**Computed electronic permittivity, static permittivity and minimum optical phonon frequency across crystals of space group P4/mmm**

Here we compare electronic permittivity, static permittivity and minimum optical phonon frequency for 7 crystals of space group P4/mmm. The values come from calculations with PBE, run in Quantum ESPRESSO.

```json
[
  {"crystal": "Li5CuSO2", "electronic relative permittivity": 3.968, "static relative permittivity": 9.6, "min. optical phonon at Γ (cm⁻¹)": 145.7},
  {"crystal": "Cs2HBr", "electronic relative permittivity": 3.167, "static relative permittivity": 22.4, "min. optical phonon at Γ (cm⁻¹)": 24.2},
  {"crystal": "Rb2IBr", "electronic relative permittivity": 2.997, "static relative permittivity": 10.2, "min. optical phonon at Γ (cm⁻¹)": 33.4},
  {"crystal": "Cs2BrCl", "electronic relative permittivity": 2.845, "static relative permittivity": 10.2, "min. optical phonon at Γ (cm⁻¹)": 29.4},
  {"crystal": "Rb2BrCl", "electronic relative permittivity": 2.704, "static relative permittivity": 9.6, "min. optical phonon at Γ (cm⁻¹)": 39.1},
  {"crystal": "K2PtCl4", "electronic relative permittivity": 2.671, "static relative permittivity": 5.7, "min. optical phonon at Γ (cm⁻¹)": 66.5},
  {"crystal": "K2BrCl", "electronic relative permittivity": 2.397, "static relative permittivity": 6.1, "min. optical phonon at Γ (cm⁻¹)": 49.4}
]
```

Look at static permittivity and minimum optical phonon frequency side by side. A higher static permittivity usually comes with a lower minimum optical phonon frequency. Li5CuSO2 goes against this. Its static permittivity is higher than that of K2BrCl, 9.6 against 6.1. Yet its minimum optical phonon frequency is higher: 145.7 cm⁻¹ against 49.4 cm⁻¹. At the top of the range is Li5CuSO2, with the highest minimum optical phonon frequency: 145.7 cm⁻¹. At the bottom is Cs2HBr, with 24.2 cm⁻¹.